### Selenium vacancies: calculated defect formation energy, gap between filled and empty levels and outward shift of the neighbours

The following table gathers calculated values of the defect formation energy, gap between filled and empty levels and outward shift of the neighbours for 9 selenium vacancies. All of them come from PBE calculations carried out in VASP.

```
crystal,crystal structure,defect,defect formation energy (eV),gap between filled and empty levels (eV),mean outward shift of neighbours (Å)
Se,P3_121,"Se vacancy, cell of 26 atoms",1.14,0.30,-0.30
ZnSe,zinc blende,"Se vacancy, cell of 31 atoms",3.41,1.54,-0.11
Cd5TeSe4,R3m,"Se vacancy (site 4 of 4), cell of 29 atoms",2.61,0.15,-0.27
InCuSe2,P3m1,"Se vacancy (next to 1 Cu and 3 In), cell of 35 atoms",1.60,0.00,-0.23
MgCd4Se5,R3m,"Se vacancy (site 3 of 5), cell of 29 atoms",2.68,1.03,-0.32
MgSe,rock salt,"Se vacancy, cell of 53 atoms",3.83,0.61,-0.07
Cs2Se5,P2_12_12_1,"Se vacancy (site 5 of 5), cell of 27 atoms",-0.69,1.05,-0.99
CuBiSeO,P4/nmm,"Se vacancy, cell of 31 atoms",2.23,0.15,-0.29
Zn2SeS,P3m1,"Se vacancy (site 2 of 3), cell of 35 atoms",3.30,1.36,-0.29
```

The outward shift of the neighbours and the defect formation energy broadly go together: where the outward shift of the neighbours is larger, the defect formation energy is usually higher as well. A counterexample is provided by the Se vacancy in InCuSe2 and the Se vacancy in MgCd4Se5. With an outward shift of the neighbours of -0.23 Å, the Se vacancy in InCuSe2 lies above the Se vacancy in MgCd4Se5 at -0.32 Å, but its defect formation energy, at 1.60 eV, is lower than the 2.68 eV found for the Se vacancy in MgCd4Se5. The defect formation energy is highest for the Se vacancy in MgSe (3.83 eV) and lowest for the Se vacancy in Cs2Se5 (-0.69 eV).